For 7 crystals that contain cadmium, the minimum optical phonon frequency, formation energy and refractive index listed here were calculated with PBEsol, using the unnamed code.

```
crystal	min. optical phonon at Γ (cm⁻¹)	formation energy (eV/atom)	long-wavelength refractive index
Al2CdTe4 (P-42m)	48.3	-0.3941	2.90
Be2Cd2Te3Se (C2)	49.1	-0.4175	2.85
ZnCd2C3N6 (C2/m)	85.5	0.0394	2.18
CdTiO3 (R-3)	110.8	-2.3446	2.40
Zn3CdS4 (P-43m)	69.1	-0.7692	2.49
CdF2 (fluorite)	214.9	-2.1707	1.71
Zn5CdSe2S4 (P3m1)	31.3	-0.7301	2.56
```

Across the table, the minimum optical phonon frequency is highest for CdF2 (214.9 cm⁻¹) and lowest for Zn5CdSe2S4 (31.3 cm⁻¹). In general, a higher refractive index goes with a lower minimum optical phonon frequency, though not in every case. For Al2CdTe4, the refractive index of 2.90 exceeds the 2.56 of Zn5CdSe2S4, yet its minimum optical phonon frequency is higher, 48.3 cm⁻¹ against 31.3 cm⁻¹, contrary to the trend.